# Table of band gap, ionisation energy and electron affinity for films with (11-20) faces

I ran HSE06 calculations in VASP 6.6.1 for 15 films with (11-20) faces, and the table gives the band gap, ionisation energy and electron affinity that came out of them. The geometries were fixed in advance by a relaxation with PBEsol, and these calculations used them as they were.

\begin{tabular}{lrrrrr}
\hline
crystal & crystal structure & film & band gap (eV) & ionisation energy (eV) & electron affinity (eV) \\
\hline
KCaCO3F(11-20) & – & 8 Å, O at the surface & 5.5 & 7.0 & 1.6 \\
ZnS(11-20) & R3m & 3.8 Å & 4.2 & 6.9 & 2.7 \\
MgCdTeS(11-20) & R3m & 4.3 Å & 3.5 & 6.6 & 3.1 \\
Zn2TeS(11-20) & P3m1 & 4.0 Å & 3.9 & 6.5 & 2.5 \\
CdHgS2(11-20) & P3m1 & 4.2 Å & 2.8 & 6.5 & 3.6 \\
Ag6TeO6(11-20) & R-3 & 10.3 Å & 1.4 & 5.7 & 4.3 \\
HgZnTe2(11-20) & R3m & 4.4 Å & 2.5 & 5.7 & 3.2 \\
HgTe(11-20) & wurtzite & 6.9 Å & 1.8 & 5.6 & 3.8 \\
MnCdTe2(11-20) & P3m1 & 9.0 Å & 2.1 & 5.5 & 3.4 \\
GaInAs2(11-20) & R3m & 6.2 Å & 0.8 & 5.3 & 4.5 \\
SiGe(11-20) & wurtzite & 7.8 Å, H-capped & 2.4 & 5.2 & 2.8 \\
CdPbTe2(11-20) & R-3m & 8.8 Å & 1.1 & 5.0 & 3.9 \\
Ca4Sb2Se(11-20) & P-6m2 & 7.4 Å & 1.2 & 3.9 & 2.7 \\
NaLi5P2(11-20) & P3m1 & 6.5 Å & 1.5 & 3.8 & 2.2 \\
CsRb3CuIrC4(11-20) & P3m1 & 10.9 Å & 1.0 & 2.2 & 1.2 \\
\hline
\end{tabular}

I find the largest band gap for KCaCO3F(11-20), 5.5 eV, and the smallest for GaInAs2(11-20), 0.8 eV. As a tendency, the band gap and the ionisation energy rise together in this table. SiGe(11-20) and Ag6TeO6(11-20) go against this: with 2.4 eV against 1.4 eV, SiGe(11-20) has the larger band gap, while its ionisation energy (5.2 eV) is lower than that of Ag6TeO6(11-20) (5.7 eV). Averaged over the 4 crystals that contain sulfur, the band gap is 3.6 eV, compared with 1.9 eV for the remaining crystals.